So we have 7 crystals of space group I-42d that contain antimony. For each, the table shows the lattice parameter c, elastic constant C13 and volume per atom, calculated with PBEsol. The code was the unnamed code.

| crystal | c (Å) | C13 (GPa) | volume per atom (Å³) |
|---|---|---|---|
| Ti2GaPt2Sb | 12.08 | 124 | 18.462 |
| Hf2AlPt2Sb | 12.46 | 114 | 20.192 |
| Hf2InPt2Sb | 12.65 | 113 | 20.975 |
| Ga2SbP | 11.45 | 47 | 23.892 |
| ZnGeSb2 | 12.11 | 39 | 28.078 |
| GaAlSb2 | 12.27 | 39 | 28.862 |
| InAlSb2 | 12.64 | 37 | 31.697 |

Now compare the elastic constant C13 with the volume per atom. A higher elastic constant C13 mostly comes with a smaller volume per atom. Now group them. Crystals that contain platinum: 3 of them, mean volume per atom 19.876 Å³. All the others: mean volume per atom 28.132 Å³. The volume per atom runs from 18.462 Å³ for Ti2GaPt2Sb up to 31.697 Å³ for InAlSb2.